## Volume per atom, longitudinal speed of sound and elastic constant C11 across crystals that contain ruthenium

The values below are calculated with HSE06 in the unnamed code and cover the volume per atom, longitudinal speed of sound and elastic constant C11 of 12 crystals that contain ruthenium.

```
crystal    structure  volume per atom (Å³)  longitudinal speed of sound (km/s)  C11 (GPa)
RuMoGe         P-6m2                 14.26                               6.202        461
TaRuGe         P-6m2                 15.13                               5.415        439
AlRu3W2       P4/mmm                 14.08                               5.795        437
AlRu3Mo2      P4/mmm                 13.93                               6.635        434
NbRuGe         P-6m2                 15.13                               6.142        429
VRuGe          P-6m2                 13.72                               6.046        411
Al3Rh2Ru      P4/mmm                 13.08                               6.903        401
NbRuMo2       P4/mmm                 15.41                               6.232        391
RuGe2         I4/mcm                 15.27                               5.743        308
Al4Ni3Ru      P4/mmm                 12.12                               6.915        284
Ba2AlRuO6      Fm-3m                 12.17                               6.783        265
RuSn2         I4/mcm                 19.26                               4.978        243
```

A higher longitudinal speed of sound largely goes together with a smaller volume per atom, though not for every pair of crystals. Compared with AlRu3W2, NbRuMo2 has a higher longitudinal speed of sound (6.232 km/s against 5.795 km/s) but a larger volume per atom (15.41 Å³ against 14.08 Å³), contrary to the trend. The largest volume per atom belongs to RuSn2, with 19.26 Å³. At the other end, the volume per atom of Al4Ni3Ru is smallest, with 12.12 Å³. For the 5 crystals that contain aluminium, we find a mean volume per atom of 13.08 Å³. The remaining crystals average 15.45 Å³.